## Table of defect formation energy and maximum shift of a host atom for oxygen vacancies

The table lists defect formation energy and maximum shift of a host atom for 7 oxygen vacancies, all calculated with SevenNet-l3i5 in SevenNet.

| crystal | crystal structure | defect | defect formation energy (eV) | max. shift of a host atom (Å) |
|---|---|---|---|---|
| SnSiO4 | P2_1 | O vacancy (site 2 of 4), cell of 23 atoms | 3.7 | 0.684 |
| AlGaIn2O6 | R3 | O vacancy (site 2 of 2), cell of 39 atoms | 4.8 | 0.448 |
| K2ZrO3 | Pnma | O vacancy (next to 2 Zr), cell of 23 atoms | 6.1 | 0.261 |
| MgZnO2 | R-3m | O vacancy, cell of 27 atoms | 5.1 | 0.244 |
| CaCu2O3 | Pmmn | O vacancy (4-fold site), cell of 23 atoms | 2.6 | 0.217 |
| ScTaO4 | Cmmm | O vacancy (next to 2 Sc and 1 Ta), cell of 23 atoms | 6.4 | 0.198 |
| OsO2 | rutile | O vacancy, cell of 23 atoms | 4.1 | 0.073 |

In maximum shift of a host atom, the table spanned 0.073 Å (the O vacancy in OsO2) to 0.684 Å (the O vacancy in SnSiO4). Sorting by defect formation energy gave no clear order in maximum shift of a host atom. The defects are neutral, and their energies are for atoms exchanged with the pure elements.